The following 11 films that contain gallium are listed with their mean nearest-neighbour distance and surface energy, as calculated in SevenNet with SevenNet-l3i5.

```
crystal	crystal structure	film	mean nearest-neighbour distance (Å)	surface energy (J/m²)
Al4GaCo5(110)	P4/mmm	6.0 Å	2.43	1.744
Ga3Os(001)	P4_2/mnm	10.1 Å	2.47	0.975
Ga2O3(0001)	R-3c	6.8 Å	1.88	0.769
Ga3InAs2P2(010)	Cm	6.0 Å	2.41	0.625
GaP(11-20)	wurtzite	9.7 Å	2.35	0.617
Ga6As5P(010)	Cm	18.2 Å	2.43	0.535
Li4Mg2GaAu(11-20)	R3m	9.2 Å	2.72	0.490
Ga5InAs6(10-10)	P31m	18.2 Å	2.48	0.466
GaIn2SbAs2(11-20)	P3m1	8.8 Å	2.60	0.402
Ga5BiSb4(11-20)	R3m	6.6 Å	2.65	0.340
GaInSbP(11-20)	P3m1	8.5 Å	2.52	0.211
```

As a tendency, surface energy is lower in crystals whose mean nearest-neighbour distance is larger. Ga3Os(001) and GaP(11-20) depart from this. The mean nearest-neighbour distance of Ga3Os(001) is larger (2.47 Å against 2.35 Å), but its surface energy is higher (0.975 J/m² against 0.617 J/m²). Compared with GaInSbP(11-20), Li4Mg2GaAu(11-20) too has the larger mean nearest-neighbour distance (2.72 Å against 2.52 Å) but a surface energy that is higher (0.490 J/m² against 0.211 J/m²).